### Maximum atomic spin moment, density of states near the Fermi level and degree of spin polarisation near the Fermi level computed for a set of crystals that contain ruthenium

We calculated maximum atomic spin moment, density of states near the Fermi level and degree of spin polarisation near the Fermi level for 16 crystals that contain ruthenium. All values come from PBE calculations carried out in SIESTA 5.4.2. The geometries of the crystals come from an earlier relaxation with PBEsol.

| crystal | max. spin moment of an atom (μB) | DOS within 0.2 eV of the Fermi level (states/eV per atom) | degree of spin polarisation (%) |
|---|---|---|---|
| CoNiRu (I4mm) | 0.968 | 1.4 | 4.1 |
| CoRhRu (I4mm) | 0.908 | 1.3 | 4.5 |
| CoNiRu2 (Pmmm) | 1.024 | 1.2 | 8.1 |
| AgRu (Cmmm) | 0.668 | 1.2 | 6.3 |
| V2FeRu (P4/mmm) | 1.376 | 1.2 | 42.4 |
| CoRu3 (P-6m2) | 1.219 | 0.9 | 12.7 |
| AlCo2Ru (Heusler) | 1.472 | 0.7 | 18.8 |
| Co3RuSi4 (R3) | 0.199 | 0.6 | 30.3 |
| Mn3In2Ru3C2 (Pmmm) | 2.832 | 0.6 | 34.1 |
| TaRuO4 (Cmmm) | 0.327 | 0.6 | 25.9 |
| Fe2RuBiO6 (R3) | 3.678 | 0.5 | 90.9 |
| Sr2RuSnO6 (I4/m) | 1.327 | 0.5 | 99.9 |
| SrCdRuO4 (I4mm) | 0.140 | 0.5 | 10.5 |
| AlRuBi2O6 (P4/mmm) | 0.643 | 0.4 | 12.0 |
| Sr2TiRuO6 (I4/m) | 1.285 | 0.3 | 66.3 |
| LaTi2RuO6 (Cm) | 2.635 | 0.2 | 99.5 |

In density of states near the Fermi level, the table spans from LaTi2RuO6, at 0.2 states/eV per atom, up to CoNiRu, at 1.4 states/eV per atom. There is a general tendency for a higher density of states near the Fermi level to go with a lower degree of spin polarisation near the Fermi level. The tendency does not hold for V2FeRu and SrCdRuO4. Although the density of states near the Fermi level of V2FeRu is higher (1.2 states/eV per atom compared with 0.5 states/eV per atom), its degree of spin polarisation near the Fermi level of 42.4 % is higher than the 10.5 % of SrCdRuO4. The 7 crystals that contain oxygen have a mean density of states near the Fermi level of 0.4 states/eV per atom, compared with 1.0 states/eV per atom for the others.